Worked example: elastic constant C44, elastic constant C13 and longitudinal speed of sound of crystals of space group P-3m1

Here are 6 crystals of space group P-3m1 together with their elastic constant C44, elastic constant C13 and longitudinal speed of sound. These values are calculated, not measured: the method is GFN1-xTB, and the program is tblite.

\begin{tabular}{lrrr}
\hline
crystal & C44 (GPa) & C13 (GPa) & longitudinal speed of sound (km/s) \\
\hline
GeSn & 16.6 & 38 & 3.6 \\
SiSn5 & 17.3 & 36 & 3.8 \\
SiGe & 29.6 & 41 & 5.9 \\
Al3AsP2 & 53.3 & 67 & 6.3 \\
Ti3CN2 & 108.3 & 166 & 8.6 \\
SiC5 & 235.2 & 164 & 14.7 \\
\hline
\end{tabular}

Here the order by longitudinal speed of sound and the order by elastic constant C44 are identical, row for row. Of all the crystals listed, SiC5 has the highest longitudinal speed of sound, 14.7 km/s, while GeSn has the lowest, 3.6 km/s.